For 11 crystals of the CsCl type, lattice parameters a were calculated with rVV10, using Quantum ESPRESSO 7.5. The results are collected below. The mean atomic mass needs no calculation, since it follows from each formula.

| crystal | a (Å) | mean atomic mass (u) |
|---|---|---|
| LaIn | 3.97 | 127 |
| LaMg | 3.96 | 82 |
| PbSe | 3.81 | 143 |
| ZrCu | 3.28 | 77 |
| ZnAu | 3.21 | 131 |
| ZnAg | 3.21 | 87 |
| GaRu | 3.04 | 85 |
| AlRu | 3.02 | 64 |
| AlRh | 3.02 | 65 |
| ZnCu | 2.98 | 64 |
| RuSi | 2.95 | 65 |

The lattice parameter a ranges from 2.95 Å for RuSi to 3.97 Å for LaIn. Lattice parameter a and mean atomic mass mostly change together, with larger lattice parameters a going along with higher mean atomic masses. Compare LaMg and ZnAu. With 3.96 Å, the lattice parameter a of LaMg is larger than the 3.21 Å of ZnAu, yet its mean atomic mass, 82 u, is lower than 131 u.